**Point defects in crystals that contain indium: distance to the site's neighbours and change in volume per atom**

This section treats 10 point defects in crystals that contain indium. The table gives their distance to the site's neighbours and change in volume per atom, each computed with PBE in GPAW 26.7.0.

| crystal | crystal structure | defect | mean distance to neighbours (Å) | change in volume (%) |
|---|---|---|---|---|
| Ga4InAs5 | R3m | C-doped, cell of 30 atoms | 2.16 | -4.333 |
| InSb | Cmc2_1 | 25% Ti, +3.6% biaxial strain in the (11-20) plane | 2.81 | -2.632 |
| AlIn2Sb2As | P3m1 | 25% Mg | 2.72 | -1.228 |
| Al3In3As5P | P3m1 | Fe-doped, cell of 36 atoms | 2.46 | -0.347 |
| Ga2In4SbAs5 | P3m1 | 6.67% Si | 2.54 | -0.243 |
| In5Sb2As3 | Cm | 20% Hg | 2.70 | -0.196 |
| In7Au4Bi | Amm2 | 7.14% Sn | 2.91 | 0.433 |
| GaInSe2 | P4/mmm | Sb-doped, cell of 32 atoms | 2.91 | 0.549 |
| AlGa4InSb6 | P3m1 | Hg-doped, cell of 36 atoms | 2.81 | 0.777 |
| GaIn2As3 | P3m1 | 16.7% Te | 2.94 | 6.682 |

A larger change in volume per atom tends to go with a larger distance to the site's neighbours in this table. Ga2In4SbAs5 with 6.67% Si and InSb with 25% Ti depart from the trend. With a change in volume per atom of -0.243 %, Ga2In4SbAs5 with 6.67% Si exceeds InSb with 25% Ti (-2.632 %), yet the distance to the site's neighbours of Ga2In4SbAs5 with 6.67% Si, 2.54 Å, is smaller than that of InSb with 25% Ti, 2.81 Å. Another exception involves Hg-doped AlGa4InSb6 and In7Au4Bi with 7.14% Sn. Although Hg-doped AlGa4InSb6 has the larger change in volume per atom of the two, 0.777 % compared with 0.433 %, its distance to the site's neighbours (2.81 Å) is smaller than that of In7Au4Bi with 7.14% Sn (2.91 Å). GaIn2As3 with 16.7% Te shows the largest distance to the site's neighbours in the table (2.94 Å), while C-doped Ga4InAs5 shows the smallest (2.16 Å). The mean distance to the site's neighbours is 2.59 Å among the 6 crystals that contain arsenic and 2.86 Å among the others.